Table of work function and density of states near the Fermi level: films that contain copper

For 13 films that contain copper, the work function and density of states near the Fermi level below were computed with PBE+D3(BJ) using VASP. The crystal structures were relaxed beforehand with PBEsol.

| crystal | crystal structure | film | work function (eV) | DOS within 0.2 eV of the Fermi level (states/eV per atom) |
|---|---|---|---|---|
| Cu2AuO6(001) | – | 7 Å, Cu at the surface | 6.8 | 1.8 |
| LaCu2(10-11) | P6/mmm | 13.2 Å | 3.2 | 0.8 |
| SrGaCu2(11-20) | R-3m | 8.5 Å | 3.5 | 0.7 |
| CuO(101) | P4_2/mmc | 10.1 Å | 5.4 | 0.6 |
| CuSe2(100) | Pnnm | 9.9 Å | 4.9 | 0.6 |
| Ba2CuO3(010) | Immm | 6.2 Å | 3.1 | 0.4 |
| ZnCu(110) | CsCl type | 6.2 Å | 4.6 | 0.4 |
| CuAuSb2(10-10) | P-3m1 | 14.9 Å | 4.4 | 0.3 |
| Al2Cu3(001) | C2/m | 8.5 Å | 4.3 | 0.3 |
| Cu7Sb2(110) | – | 11 Å, Sb at the surface | 4.0 | 0.3 |
| Cu7Ag2(110) | – | 11 Å, Ag at the surface | 4.1 | 0.3 |
| Cu3Sn(0001) | P6_3/mmc | 8.5 Å | 4.4 | 0.3 |
| ZnAl4Cu(100) | I422 | 6.1 Å | 4.3 | 0.3 |

At the extremes of work function stand Cu2AuO6(001) with 6.8 eV and Ba2CuO3(010) with 3.1 eV. These data show no clear trend of work function with density of states near the Fermi level.